# Computed Poisson's ratio, elastic constant C12 and elastic constant C11 for a set of crystals that contain selenium

For 9 crystals that contain selenium, the Poisson's ratio, elastic constant C12 and elastic constant C11 were computed with PET-OMAD-S. The program used was UPET 0.3.1. The table summarises the results.

| crystal | Poisson's ratio | C12 (GPa) | C11 (GPa) |
|---|---|---|---|
| ZnCu2SiSe4 (I-42m) | 0.3207 | 59 | 94.59 |
| Cd2TeSe (P-4m2) | 0.3620 | 27 | 69.22 |
| Hg5Se4S (R3m) | 0.3778 | 41 | 75.11 |
| Zn4Te3Se (P3m1) | 0.2950 | 38 | 84.29 |
| Zn6Te2SeS3 (P31m) | 0.3045 | 45 | 102.35 |
| Sc2AlGaSe6 (R3) | 0.3311 | 54 | 109.55 |
| Zn2Cd2Te3Se (R3m) | 0.3327 | 33 | 73.39 |
| ZnPbSe2 (R-3m) | 0.3532 | 53 | 80.70 |
| ScSe (rock salt) | 0.3090 | 29 | 229.19 |

Among these crystals, the Poisson's ratio is highest for Hg5Se4S and lowest for Zn4Te3Se, with values of 0.3778 and 0.2950 respectively. There is a general tendency for the elastic constant C11 to be lower where the Poisson's ratio is higher. The tendency does not hold for every pair. Compare Sc2AlGaSe6 and Zn4Te3Se: Sc2AlGaSe6 has the higher Poisson's ratio (0.3311 against 0.2950), while its elastic constant C11 is higher (109.55 GPa against 84.29 GPa). It is useful to divide the table into two groups. For the 5 crystals that contain zinc, the mean Poisson's ratio is 0.3212. For the other crystals it is 0.3450.

Not every crystal in this list is known to be makeable. Calculations of this kind cannot decide that, and some of these crystals exist only on paper.